Below are minimum direct gaps of 14 crystals that contain bromine, calculated with HSE06@PBE using GPAW. The crystal structures were relaxed beforehand with r2SCAN. The mean atomic mass is not a calculated result. It follows from the formula.

```
crystal    structure  minimum direct gap (eV)  mean atomic mass (u)
NaBrO3         P2_13                      6.3                  30.2
K2HBrO        P2_1/m                      5.3                  35.0
K2BrCl          R-3m                      5.7                  48.4
Li3YBr6        Fm-3m                      4.0                  58.9
NaAgBr2         P3m1                      3.0                  72.7
K2YAgBr6       Fm-3m                      4.8                  75.4
PbHBrO          Pnma                      4.1                  76.0
Pb2CBr2O3     P4/mbm                      3.7                  79.3
Rb3SbBr6       Fm-3m                      3.6                  85.8
SnPbBr2F2       P4mm                      3.2                  87.3
CsAsBr4         Cmmm                      2.7                  87.9
Cs2TeBr6       Fm-3m                      2.9                  97.0
CsPbI2Br      P4/mmm                      1.9                 134.8
AuBr        I4_1/amd                      2.6                 138.4
```

Crystals with a larger minimum direct gap mostly have a lower mean atomic mass. Compare Pb2CBr2O3 with NaAgBr2. Pb2CBr2O3 has the larger minimum direct gap, 3.7 eV against 3.0 eV, and still its mean atomic mass of 79.3 u is higher than the 72.7 u of NaAgBr2. Averaged over the 3 crystals that contain potassium, the minimum direct gap is 5.3 eV. The remaining crystals average 3.5 eV.